# Calculated density of states near the Fermi level and Fermi velocity for crystals of two elements

For 15 crystals of two elements, I give the density of states near the Fermi level and Fermi velocity below. These are calculated values, obtained with LAK as implemented in VASP. Structures had been relaxed with PBE prior to these runs. The mean atomic mass needs no calculation. It is fixed by the formula.

```
crystal,mean atomic mass (u),DOS within 0.2 eV of the Fermi level (states/eV per atom),mean Fermi velocity (×10⁵ m/s)
DyBi (rock salt),185.74,3.20,0.924
PrO2 (fluorite),57.64,1.87,1.735
NiPd (P4/mmm),82.56,1.12,3.397
IrMo3 (Pmm2),120.02,0.95,3.799
AlPd3 (Cu3Au type),86.56,0.70,3.811
MoP (I4_1md),63.46,0.55,4.302
CoIr (NiAs type),125.58,0.72,4.421
FeCo (Cmme),57.39,0.59,4.424
FeRu (Cmmm),78.46,0.57,5.076
TaAl (R-3m),103.97,0.54,5.182
Ni3Sb (Fm-3m),74.46,0.66,5.276
FeSi (rock salt),41.97,0.84,5.816
NiSi (P6_3/mmc),43.39,0.42,7.743
Si2Sn (I4/mmm),58.29,0.44,12.747
Al2In (I4/mmm),56.26,0.37,13.348
```

For density of states near the Fermi level, the range runs from 0.37 states/eV per atom for Al2In up to 3.20 states/eV per atom for DyBi. Where the density of states near the Fermi level is higher, the Fermi velocity is usually lower. FeSi and MoP do not fit the tendency. With 0.84 states/eV per atom against 0.55 states/eV per atom, FeSi has the higher density of states near the Fermi level, while its Fermi velocity of 5.816 ×10⁵ m/s is higher than the 4.302 ×10⁵ m/s of MoP.